**Values of electron affinity, band gap and ionisation energy for sheets that contain selenium**

Calculations with PBEsol+D3(BJ) in SIESTA 5.4.2 yield the electron affinity, band gap and ionisation energy of the 11 sheets that contain selenium in the table. Structural relaxation had been carried out separately, with PBE+D3(BJ).

\begin{tabular}{lrrrr}
\hline
crystal & form & electron affinity (eV) & band gap (eV) & ionisation energy (eV) \\
\hline
GaSe & 4 layers & 4.098 & 1.1 & 5.186 \\
In8Te2Se5S & single layer & 4.298 & 1.6 & 5.872 \\
Sb2Se3 & 3 layers & 4.323 & 0.8 & 5.079 \\
BiSb3Te4Se2 & single layer & 4.373 & 0.7 & 5.111 \\
InCuP2Se6 & single layer & 4.380 & 0.6 & 4.969 \\
Sb2Te2Se & 3 layers & 4.433 & 0.3 & 4.693 \\
BiSbTe2Se & single layer & 4.468 & 0.9 & 5.351 \\
InSe & 2 layers & 4.512 & 1.1 & 5.584 \\
GaInSe2 & 2 layers & 4.644 & 1.1 & 5.723 \\
BiSbTeSe2 & single layer & 4.732 & 0.9 & 5.658 \\
SnSeS & single layer & 5.244 & 0.9 & 6.165 \\
\hline
\end{tabular}

- The band gap and the ionisation energy tend to increase together across the table.
- A counterexample is GaSe, whose band gap of 1.1 eV is larger than the 0.9 eV of BiSbTeSe2, while its ionisation energy, 5.186 eV, is lower than the 5.658 eV found for BiSbTeSe2.
- A mean band gap of 0.7 eV holds for the 5 crystals that contain antimony, and one of 1.1 eV for the others.
- Of the crystals listed, In8Te2Se5S has the largest band gap, at 1.6 eV, and Sb2Te2Se the smallest band gap, at 0.3 eV.